**Crystals that contain oxygen compared by density and mean nearest-neighbour distance**

Calculations with PET-MAD-S 1.6 in UPET give the density and mean nearest-neighbour distance of the 14 crystals that contain oxygen collected in the table. Unlike the other columns, the mean atomic mass was not calculated but taken from the formula.

\begin{tabular}{lrrrr}
\hline
crystal & structure & density (g/cm³) & mean atomic mass (u) & mean nearest-neighbour distance (Å) \\
\hline
TiO2 & P1 & 1.8 & 26.62 & 1.81 \\
SiO2 & P3\_221 & 2.6 & 20.03 & 1.61 \\
Si2N2O & Cmc2\_1 & 2.8 & 20.04 & 1.66 \\
Si2GeO6 & C2 & 3.2 & 24.98 & 1.63 \\
KAs4BrO6 & P6/mmm & 3.9 & 42.89 & 2.06 \\
LiNbO3 & R3m & 4.0 & 29.57 & 1.89 \\
Mg3ZnO4 & Pm-3m & 4.5 & 25.29 & 2.11 \\
LiLaSO & P4/nmm & 4.6 & 48.48 & 2.41 \\
TaNbO5 & Pmc2\_1 & 4.7 & 50.55 & 1.85 \\
Si2GeSnO8 & C2/m & 5.7 & 31.29 & 1.82 \\
ZnO & P6\_3mc & 5.7 & 40.69 & 1.97 \\
LuYO3 & P6\_3/mmc & 7.1 & 62.37 & 2.18 \\
TlW6O18 & P6mm & 7.3 & 63.82 & 1.89 \\
TaPb2BiO6 & Fm-3m & 9.7 & 90.03 & 2.21 \\
\hline
\end{tabular}

As a rule, though not always, the crystals whose mean atomic mass is higher are also those whose mean nearest-neighbour distance is larger. An exception is TaNbO5: its mean atomic mass is higher than that of Mg3ZnO4 (50.55 u against 25.29 u), yet its mean nearest-neighbour distance is smaller (1.85 Å against 2.11 Å). A similar mean atomic mass does not mean a similar mean nearest-neighbour distance. For Si2GeO6 the values are 24.98 u and 1.63 Å, for Mg3ZnO4 they are 25.29 u and 2.11 Å.